### Lanthanum-doped crystals that contain oxygen: maximum gap near the Fermi level and substitution energy

The table below lists the maximum gap near the Fermi level and substitution energy of 9 lanthanum-doped crystals that contain oxygen, calculated with PBEsol in VASP 6.6.1.

| crystal | crystal structure | defect | max. gap near the Fermi level (eV) | substitution energy (eV) |
|---|---|---|---|---|
| HfO2 | P4_2/nmc | La-doped, +0.5% biaxial strain in the (001) plane, cell of 24 atoms | 4.625 | 3.293 |
| ZrO2 | P4_2/nmc | La-doped, cell of 24 atoms | 4.023 | 2.825 |
| MgZnO2 | Cm | La-doped, cell of 24 atoms | 1.480 | 0.443 |
| YTaO4 | P2/c | La-doped, cell of 24 atoms | 3.931 | 0.422 |
| MgZn3O4 | P3m1 | La-doped, cell of 32 atoms | 0.921 | 0.278 |
| Ba2ZrTiO6 | Fm-3m | La-doped, cell of 40 atoms | 2.564 | −0.387 |
| Sr2ZrTiO6 | I4/m | La-doped, cell of 30 atoms | 2.990 | −0.417 |
| BaTiO3 | Amm2 | La-doped, cell of 30 atoms | 2.000 | −1.359 |
| MgZnCd2O4 | P3m1 | La-doped, cell of 32 atoms | 0.231 | −1.456 |

La-doped HfO2 has the largest maximum gap near the Fermi level in the table, 4.625 eV, and La-doped MgZnCd2O4 the smallest, 0.231 eV. Looking down the columns, the crystals with the larger maximum gap near the Fermi level usually also have the higher substitution energy. La-doped Sr2ZrTiO6 and La-doped MgZnO2 go against this. The maximum gap near the Fermi level of La-doped Sr2ZrTiO6 is larger (2.990 eV against 1.480 eV), but its substitution energy is lower than that of La-doped MgZnO2 (−0.417 eV against 0.443 eV). The 3 crystals that contain zinc have a mean maximum gap near the Fermi level of 0.877 eV, the others one of 3.356 eV. All defects here are neutral. Their energies refer to atoms exchanged with the pure elements.